### Crystals that contain titanium: product of resistivity and mean free path, density of states near the Fermi level, Fermi velocity and mean nearest-neighbour distance

Here are 6 crystals that contain titanium with their product of resistivity and mean free path, density of states near the Fermi level, Fermi velocity and mean nearest-neighbour distance. The values come from r2SCAN+rVV10 calculations run in the unnamed code.

\begin{tabular}{lrrrrr}
\hline
crystal & structure & resistivity × mean free path (×10⁻¹⁶ Ω m²) & DOS within 0.2 eV of the Fermi level (states/eV per atom) & mean Fermi velocity (×10⁵ m/s) & mean nearest-neighbour distance (Å) \\
\hline
TiAlCuIr & F-43m & 10.6 & 0.8 & 3.0 & 2.62 \\
TiAlCuRh & F-43m & 10.7 & 0.7 & 3.1 & 2.61 \\
TiAlNiCu & F-43m & 16.1 & 0.5 & 3.3 & 2.55 \\
TiVCN & R3m & 9.5 & 0.4 & 4.4 & 2.08 \\
TiAlCuPt & F-43m & 34.2 & 0.4 & 2.7 & 2.64 \\
TiTaCN & R3m & 8.3 & 0.3 & 6.8 & 2.16 \\
\hline
\end{tabular}

There is a general tendency for the product of resistivity and mean free path to be smaller where the Fermi velocity is higher, with some exceptions. TiAlNiCu doesn't fit that tendency. Its Fermi velocity is higher than that of TiAlCuIr (3.3 ×10⁵ m/s against 3.0 ×10⁵ m/s), yet its product of resistivity and mean free path is larger (16.1 ×10⁻¹⁶ Ω m² against 10.6 ×10⁻¹⁶ Ω m²). At the top end for product of resistivity and mean free path is TiAlCuPt with 34.2 ×10⁻¹⁶ Ω m². At the bottom is TiTaCN with 8.3 ×10⁻¹⁶ Ω m².